### Manganese-doped crystals that contain carbon: substitution energy and maximum atomic spin moment

The table we put together listed the substitution energy and maximum atomic spin moment of 13 manganese-doped crystals that contain carbon, all calculated with PBEsol in the unnamed plane-wave code.

```
crystal   crystal structure                      defect  substitution energy (eV)  max. spin moment of an atom (μB)
Fe3C                   Pnma  Mn-doped, cell of 32 atoms                    −0.063                             1.740
Al2Fe6C              P4/mmm  Mn-doped, cell of 36 atoms                     0.039                             2.214
SiGe2C                 P3m1  Mn-doped, cell of 32 atoms                     0.625                             3.286
Ti8C5                  R-3m  Mn-doped, cell of 26 atoms                     1.160                             1.301
Ta2Nb2C3                R3m  Mn-doped, cell of 28 atoms                     1.246                             2.068
TiVC2                P4/mmm  Mn-doped, cell of 32 atoms                     2.406                             1.657
TaNbC2                 R-3m  Mn-doped, cell of 28 atoms                     2.489                             2.166
TiC               rock salt  Mn-doped, cell of 32 atoms                     2.605                             1.960
SiC             zinc blende  Mn-doped, cell of 32 atoms                     3.169                             2.303
Ti3CN2                 Immm  Mn-doped, cell of 30 atoms                     3.304                             0.803
TiNbCN                  R3m  Mn-doped, cell of 28 atoms                     3.371                             0.798
HfTi2CN2               Imm2  Mn-doped, cell of 30 atoms                     3.477                             2.571
Hf4TiC5                R-3m  Mn-doped, cell of 30 atoms                     3.592                             2.265
```

The substitution energies and maximum atomic spin moments in the table did not line up in any clear way. We grouped together the 3 crystals that contain nitrogen. Their maximum atomic spin moment averaged 1.391 μB, while the other crystals averaged 2.096 μB. Looking down the maximum atomic spin moment column, Mn-doped SiGe2C came out on top with 3.286 μB, while Mn-doped TiNbCN was at the other end with 0.798 μB. The defects were neutral, and their energies were for atoms exchanged with the pure elements.